The table below lists the calculated mean nearest-neighbour distance and lattice parameter c of 10 crystals with the wurtzite structure, obtained with CHGNet 0.3.0 in the chgnet package.

```
crystal  mean nearest-neighbour distance (Å)  c (Å)
GeTe                                    2.87  6.146
MgTe                                    2.82  7.628
LiI                                     2.80  7.525
SnS                                     2.71  5.769
MgSe                                    2.60  7.009
LiBr                                    2.56  6.599
LiCl                                    2.41  6.360
CuO                                     1.91  5.391
SiC                                     1.89  5.069
BN                                      1.57  4.216
```

The largest lattice parameter c in the table belongs to MgTe (7.628 Å), and the smallest to BN (4.216 Å). Looking down the table, the crystals with a larger mean nearest-neighbour distance mostly show a larger lattice parameter c as well. GeTe does not fit this tendency: its mean nearest-neighbour distance is larger than that of MgSe (2.87 Å against 2.60 Å), yet its lattice parameter c is smaller (6.146 Å against 7.009 Å). Taken as a group, the 3 crystals that contain lithium show a mean lattice parameter c of 6.828 Å. For the remaining crystals the mean is 5.890 Å. The series LiCl 6.360 Å, LiBr 6.599 Å, LiI 7.525 Å shows the lattice parameter c growing steadily as one element moves down its group. Compare GeTe (mean nearest-neighbour distance 2.87 Å, lattice parameter c 6.146 Å) with MgTe (mean nearest-neighbour distance 2.82 Å, lattice parameter c 7.628 Å): nearly equal in mean nearest-neighbour distance, yet clearly apart in lattice parameter c.